In the following table, 8 crystals of four elements are compared by their minimum optical phonon frequency and bulk modulus. These values come from calculations with PET-OMAD-S in UPET.

| crystal | structure | min. optical phonon at Γ (cm⁻¹) | bulk modulus (GPa) |
|---|---|---|---|
| ZrHf2MoSi8 | C222 | 122 | 144.2 |
| HfTaWC3 | I4mm | 86 | 295.3 |
| Cu3Ag3SnSb | Pmm2 | 58 | 99.2 |
| MgAg2SnS4 | I-42m | 47 | 56.8 |
| MgPb4Te2Se3 | R3m | 32 | 46.9 |
| BaPb3Se2S2 | R-3m | 31 | 48.0 |
| MgCd3Te2Se2 | Pm | 27 | 43.2 |
| Cs2YAgI6 | P4/mmm | 14 | 14.9 |

- Among these crystals, the bulk modulus is highest for HfTaWC3 (295.3 GPa) and lowest for Cs2YAgI6 (14.9 GPa).
- When the crystals are compared, those with a higher minimum optical phonon frequency usually also show a higher bulk modulus, though there may be exceptions.
- An exception is ZrHf2MoSi8: its minimum optical phonon frequency is higher than that of HfTaWC3 (122 cm⁻¹ against 86 cm⁻¹), yet its bulk modulus is lower (144.2 GPa against 295.3 GPa).